The following 6 crystals of three elements were calculated with LDA in SIESTA 5.4.2, and the table gives their density, bulk modulus, density of states near the Fermi level and mean nearest-neighbour distance.

| crystal | structure | density (g/cm³) | bulk modulus (GPa) | DOS within 0.2 eV of the Fermi level (states/eV per atom) | mean nearest-neighbour distance (Å) |
|---|---|---|---|---|---|
| V4CN3 | Cmmm | 6.35 | 345 | 0.7 | 2.01 |
| BaMoO3 | cubic perovskite | 7.35 | 217 | 0.4 | 2.16 |
| Al2NiRu | P4/mmm | 7.27 | 209 | 0.3 | 2.51 |
| HfAlPd2 | Heusler | 11.12 | 186 | 0.6 | 2.73 |
| Ti3Pb2S2 | R-3m | 7.45 | 77 | 0.8 | 2.52 |
| FeCoTe2 | P-4m2 | 7.63 | 51 | 0.8 | 2.45 |

A larger mean nearest-neighbour distance mostly goes with a higher density in this set. Al2NiRu and BaMoO3 do not follow this tendency. Al2NiRu has the larger mean nearest-neighbour distance (2.51 Å against 2.16 Å), but its density (7.27 g/cm³) is lower than that of BaMoO3 (7.35 g/cm³). Of the crystals listed, HfAlPd2 has the largest mean nearest-neighbour distance, at 2.73 Å, and V4CN3 the smallest, at 2.01 Å.